Point defects in crystals that contain aluminium: density of states near the Fermi level and defect formation energy

Below are the density of states near the Fermi level and defect formation energy of 14 point defects in crystals that contain aluminium, each calculated with PBE using GPAW 26.7.0.

| crystal | crystal structure | defect | DOS within 0.4 eV of the Fermi level (states/eV per atom) | defect formation energy (eV) |
|---|---|---|---|---|
| TaNbAl6 | P4/mmm | Nb-on-Ta antisite, cell of 32 atoms | 0.167 | −0.4 |
| Al5CuWMo | Cmmm | Mo-on-W antisite, +1.5% biaxial strain in the (110) plane, cell of 32 atoms | 0.196 | −0.5 |
| Al3CuPt | P-3m1 | Pt interstitial, cell of 31 atoms | 0.213 | −1.6 |
| CaAl2GeC | P3m1 | Ge vacancy, cell of 29 atoms | 0.266 | 1.0 |
| AlCu3 | P4/mmm | Al-on-Cu antisite (site 2 of 2), cell of 32 atoms | 0.286 | −0.2 |
| Al5GaAs6 | C2/m | Ga-on-Al antisite (site 2 of 3), cell of 36 atoms | 0.294 | 0.6 |
| Al3NiAg2 | P4/mmm | H interstitial, cell of 25 atoms | 0.297 | 1.0 |
| Al3Cu2 | P-3m1 | Cu vacancy, cell of 29 atoms | 0.298 | 0.2 |
| Al5CuMo2 | P4/mmm | Al-on-Mo antisite (next to 12 Al), cell of 32 atoms | 0.300 | 2.0 |
| ZrAl3 | I4/mmm | Zr vacancy, cell of 31 atoms | 0.313 | 0.8 |
| MnAl4Cu | I422 | Al-on-Cu antisite, cell of 24 atoms | 0.426 | 1.0 |
| TiAl4 | Immm | H interstitial, cell of 36 atoms | 0.624 | 0.0 |
| Sc4Al2CuIr | R-3m | Sc vacancy (next to 4 Al, 3 Cu and 1 Ir), +0.5% biaxial strain in the (0001) plane, cell of 31 atoms | 0.655 | 1.7 |
| Hf2Al3Cu | R-3m | Al vacancy, cell of 23 atoms | 0.798 | 2.6 |

The defect formation energy is highest for the Al vacancy in Hf2Al3Cu and lowest for the Pt interstitial in Al3CuPt, at 2.6 eV and −1.6 eV respectively. Crystals with a higher defect formation energy mostly have a higher density of states near the Fermi level as well, though not in every case. I note an exception in the Ge vacancy in CaAl2GeC and the H interstitial in TiAl4. The defect formation energy is 1.0 eV for the Ge vacancy in CaAl2GeC and 0.0 eV for the H interstitial in TiAl4, and the density of states near the Fermi level is 0.266 states/eV per atom and 0.624 states/eV per atom, so the density of states near the Fermi level of the Ge vacancy in CaAl2GeC is lower. The defects are neutral, and their energies are for atoms exchanged with the pure elements.